**Crystals that contain lithium: density and volume per atom**

The table below lists the density and volume per atom of 9 crystals that contain lithium, calculated with PET-OMAD-S in UPET 0.3.1.

```
crystal           structure  density (g/cm³)  volume per atom (Å³)
LiAuTe                 Fddd            7.213                25.441
LiInSe2              P4/mmm            5.528                21.004
LiCoTe2                R-3m            6.500                20.507
Li5BrCl4               Immm            2.504                17.005
LiNbO3                 Cmcm            3.558                13.799
LiZnF3     cubic perovskite            3.440                12.484
LiTi2BiO6            P4/mmm            5.948                11.380
NaLiTa2O6                R3            7.152                11.325
LiW2O4               spinel           10.299                10.102
```

Sorting by volume per atom does not sort the crystals by density in any clear way, so the two seem unrelated in this table. Density is the mean atomic mass divided by the volume per atom. With mass in u and volume in Å³, multiply by 1.6605 to get g/cm³.